Table of gap between filled and empty levels and maximum shift of a host atom for point defects in crystals that contain nitrogen

This table holds gap between filled and empty levels and maximum shift of a host atom for 8 point defects in crystals that contain nitrogen. The values come from GFN1-xTB calculations run in tblite 0.8.0.

| crystal | crystal structure | defect | gap between filled and empty levels (eV) | max. shift of a host atom (Å) |
|---|---|---|---|---|
| Si2GeN4 | Pm | N vacancy (site 4 of 8), cell of 27 atoms | 0.00 | 0.113 |
| Si5GeN8 | Pm | N vacancy (site 8 of 8), cell of 27 atoms | 0.00 | 0.117 |
| BN | wurtzite | Li interstitial, +1.5% biaxial strain in the (0001) plane, cell of 49 atoms | 0.00 | 0.228 |
| Si4GeSnN8 | R3m | N vacancy (next to 3 Si and 1 Sn), cell of 27 atoms | 0.00 | 0.577 |
| B2PN | P3m1 | P-on-B antisite (3-fold site), cell of 36 atoms | 0.35 | 0.371 |
| AlB5P3N3 | Cm | N-on-P antisite (site 2 of 3), cell of 36 atoms | 0.78 | 0.956 |
| HfSi4GeN8 | I-4 | Si interstitial, cell of 29 atoms | 1.15 | 0.980 |
| B3P2N | Imm2 | P-on-B antisite (next to 2 N), cell of 30 atoms | 1.87 | 0.426 |

For the 3 crystals that contain phosphorus, the mean gap between filled and empty levels is 1.00 eV. For all other crystals it is 0.23 eV. In most pairs, the crystal with the larger gap between filled and empty levels also has the larger maximum shift of a host atom. The P-on-B antisite in B2PN and the N vacancy in Si4GeSnN8 go against this. The gap between filled and empty levels is 0.35 eV for the P-on-B antisite in B2PN and 0.00 eV for the N vacancy in Si4GeSnN8, while the maximum shift of a host atom is 0.371 Å for the P-on-B antisite in B2PN and 0.577 Å for the N vacancy in Si4GeSnN8, so the P-on-B antisite in B2PN has the smaller maximum shift of a host atom despite its larger gap between filled and empty levels.